### Minimum direct gaps in a set of crystals of three elements

The minimum direct gaps tabulated here were calculated for 8 crystals of three elements. The calculations used r2SCAN+D3(BJ) and were run in GPAW. Note on method: the structures were relaxed with PBE+D3(BJ) ahead of, and independently of, the calculations reported here. Of the quantities tabulated, only the mean atomic mass is obtained from the formula rather than calculated.

| crystal | structure | mean atomic mass (u) | minimum direct gap (eV) |
|---|---|---|---|
| Zn2In2S5 | P6_3mc | 57.9 | 0.431 |
| ZnB2I8 | P-3m1 | 100.2 | 0.637 |
| CuAgCl2 | P-4m2 | 60.6 | 1.201 |
| SnSeS | Cm | 76.6 | 1.226 |
| SnSeS | P1 | 76.6 | 1.250 |
| ZnGa2S4 | P-42m | 47.6 | 2.607 |
| AlB3N4 | Pmm2 | 14.4 | 3.361 |
| AsH4F | Cmc2_1 | 16.3 | 5.579 |

Taken as a whole, the table suggests that a smaller minimum direct gap usually accompanies a higher mean atomic mass. One departure from the trend involves SnSeS (Cm) and Zn2In2S5. The mean atomic mass is 76.6 u for SnSeS (Cm) and 57.9 u for Zn2In2S5, whereas the minimum direct gap is 1.226 eV and 0.431 eV respectively, so the minimum direct gap of SnSeS (Cm) is larger despite its higher mean atomic mass. The minimum direct gap ranges from 0.431 eV for Zn2In2S5 up to 5.579 eV for AsH4F.